**Exercise: comparing maximum atomic spin moment and band gap on the k-point mesh across crystals that contain oxygen**

Here are 8 crystals that contain oxygen together with their maximum atomic spin moment and band gap on the k-point mesh. These values are calculated, not measured: the method is r2SCAN, and the program is VASP. A relaxation with PBE+U provided the crystal structures for these calculations. Zero stands for any gap under 0.1 eV. One column is different: the mean atomic mass is simply taken from the formula of each crystal.

| crystal | structure | max. spin moment of an atom (μB) | mean atomic mass (u) | gap on the k-point mesh (eV) |
|---|---|---|---|---|
| BaSrCoO3 | C2/c | 2.48 | 55 | 1.72 |
| Ba3NiP2O9 | P6_3/mmc | 1.74 | 45 | 1.57 |
| NbInCo2O6 | P1 | 2.67 | 42 | 1.38 |
| Ca2VSbO6 | C2/m | 1.80 | 35 | 0.75 |
| NaTi6Mn2O13 | R-3 | 4.44 | 29 | 0.31 |
| NaMnS2O8 | P321 | 4.12 | 23 | 0.00 |
| MnTl3CoO8 | P2_1/m | 0.05 | 66 | 0.00 |
| Ni6BiPO12 | F-43m | 1.48 | 39 | 0.00 |

Reading down the maximum atomic spin moment column, NaTi6Mn2O13 has the largest value at 4.44 μB, and MnTl3CoO8 has the smallest at 0.05 μB. Here the two properties run against each other: where the mean atomic mass is higher, the maximum atomic spin moment is usually smaller. An exception appears with BaSrCoO3 and Ni6BiPO12. Although BaSrCoO3 has the higher mean atomic mass (55 u against 39 u), its maximum atomic spin moment of 2.48 μB is larger than the 1.48 μB of Ni6BiPO12.